The electron affinity, ionisation energy and band gap of 10 sheets that contain chlorine in this table come from PW91 calculations in GPAW.

| crystal | electron affinity (eV) | ionisation energy (eV) | band gap (eV) |
|---|---|---|---|
| YCl3 | 3.319 | 8.440 | 5.12 |
| MgCdCl4 | 3.849 | 8.006 | 4.16 |
| Mg3BrCl5 | 2.395 | 7.985 | 5.59 |
| CaCdCl4 | 4.058 | 8.106 | 4.05 |
| Mg3Br4Cl2 | 2.576 | 7.661 | 5.08 |
| ZnCdCl4 | 3.903 | 7.926 | 4.02 |
| BiCl3 | 4.513 | 7.840 | 3.33 |
| MgCl2 | 2.341 | 8.337 | 6.00 |
| InCl3 | 4.498 | 8.255 | 3.76 |
| Mg3Br5Cl | 2.630 | 7.481 | 4.85 |

- A smaller band gap is mostly found in crystals whose electron affinity is larger.
- YCl3 does not fit this trend. Its electron affinity is larger than that of Mg3Br4Cl2 (3.319 eV against 2.576 eV), yet its band gap is larger (5.12 eV against 5.08 eV).
- 5 crystals here contain magnesium. Their band gap averages 5.14 eV, against 4.06 eV for the others.